**Crystals of space group I-42m: band gap and formation energy**

This table contains 10 crystals of space group I-42m with their band gap and formation energy, calculated with PBEsol in VASP 6.6.1.

```json
[
  {"crystal": "Ga4GeSn3", "band gap (eV)": 0.00, "formation energy (eV/atom)": 0.0535},
  {"crystal": "NiSn3P4", "band gap (eV)": 0.00, "formation energy (eV/atom)": -0.1131},
  {"crystal": "Cu3BiS4", "band gap (eV)": 0.00, "formation energy (eV/atom)": -0.2450},
  {"crystal": "TiAg4Se4", "band gap (eV)": 0.96, "formation energy (eV/atom)": -0.3802},
  {"crystal": "MgCu2SiSe4", "band gap (eV)": 0.78, "formation energy (eV/atom)": -0.5223},
  {"crystal": "BeCo3O4", "band gap (eV)": 0.00, "formation energy (eV/atom)": -1.1867},
  {"crystal": "LuScIn2O6", "band gap (eV)": 1.67, "formation energy (eV/atom)": -2.1479},
  {"crystal": "Ta3NbGa4O16", "band gap (eV)": 2.09, "formation energy (eV/atom)": -2.4465},
  {"crystal": "LaYGa2O6", "band gap (eV)": 3.63, "formation energy (eV/atom)": -2.7721},
  {"crystal": "La2WO6", "band gap (eV)": 4.03, "formation energy (eV/atom)": -2.9937}
]
```

The data show a general tendency for formation energy to fall as band gap rises. TiAg4Se4 departs from the tendency relative to BeCo3O4: band gap 0.96 eV against 0.00 eV, formation energy -0.3802 eV/atom against -1.1867 eV/atom. Its formation energy is thus higher although its band gap is larger.

Among the crystals listed, formation energy is highest for Ga4GeSn3 and lowest for La2WO6, with 0.0535 eV/atom and -2.9937 eV/atom respectively. For the 5 entries that contain oxygen, the mean formation energy is -2.3094 eV/atom. It is -0.2414 eV/atom for all other entries.